### Computed minimum direct gaps for a set of crystals that contain sulfur

For 12 crystals that contain sulfur, the minimum direct gaps were calculated with GLLB-SC in GPAW 26.7.0. The values are given below. Relaxation of the structures had been done with r2SCAN in advance. Mean atomic masses are taken from the formulas, not from the calculations.

```
crystal        structure  minimum direct gap (eV)  mean atomic mass (u)
Cd2Pb6Se5S3           Pm                    1.254                122.44
Cd2TeS                Cm                    1.627                 96.12
ZnHgS2            P6_3mc                    1.237                 82.52
Cd5SnSeS5             Cm                    2.705                 76.67
NbCu3Se3S            R3m                    2.851                 69.06
MgZnHgS3            P3m1                    1.951                 64.41
MgCdSnS3            P3m1                    1.942                 58.60
GaInS3               R3c                    1.392                 56.14
Mg3Zn2CdSe3S3       P31m                    3.186                 54.10
AlAgS2              P3m1                    3.204                 49.74
GaCuS2             I-42d                    2.178                 49.35
Li2AsPS6              Cm                    3.089                 31.21
```

A higher mean atomic mass tends to go with a smaller minimum direct gap, though not in every case. Cd5SnSeS5 and GaInS3 run against this. Cd5SnSeS5 has the higher mean atomic mass (76.67 u against 56.14 u), but its minimum direct gap, 2.705 eV, is larger than the 1.392 eV of GaInS3. For AlAgS2 and GaCuS2, the mean atomic masses nearly coincide at 49.74 u and 49.35 u, whereas the minimum direct gap is 3.204 eV for AlAgS2 and 2.178 eV for GaCuS2.